# Table of lattice parameter a, Poisson's ratio, Young's modulus and formation energy: crystals of space group P-1 that contain oxygen

Listed below are 11 crystals of space group P-1 that contain oxygen together with their lattice parameter a, Poisson's ratio, Young's modulus and formation energy. The values come from SevenNet-0 calculations performed in SevenNet.

```
crystal      a (Å)  Poisson's ratio  Young's modulus (GPa)  formation energy (eV/atom)
Nb4S5O5      5.263            0.356                     31                     -1.4884
MgAs2H4O8    5.561            0.269                     33                     -1.3754
Ta4S5O5      5.639            0.339                     39                     -1.6626
K4TeO5       6.505            0.270                     47                     -1.4847
SrCaMg2O8    5.126            0.315                     87                     -1.7502
Sr5Sb2PO12   5.759            0.299                    130                     -2.2180
Sr4HfNb3O12  5.773            0.337                    155                     -2.9331
Sr4Hf3NbO12  5.796            0.306                    175                     -3.2481
HfTiTaNbO8   4.838            0.350                    176                     -2.9262
HfSiGePbO8   4.653            0.297                    234                     -2.0444
SiGe2SnO8    4.528            0.266                    299                     -1.8528
```

In general, the formation energy falls as the Young's modulus rises, though not in every case. SiGe2SnO8 and Sr4HfNb3O12 run counter to this tendency. SiGe2SnO8 has the higher Young's modulus of the two, 299 GPa against 155 GPa, but a higher formation energy, -1.8528 eV/atom against -2.9331 eV/atom. The 4 crystals that contain hafnium have a mean formation energy of -2.7879 eV/atom, compared with -1.6903 eV/atom for the others. The formation energy is highest for MgAs2H4O8 and lowest for Sr4Hf3NbO12, with values of -1.3754 eV/atom and -3.2481 eV/atom respectively.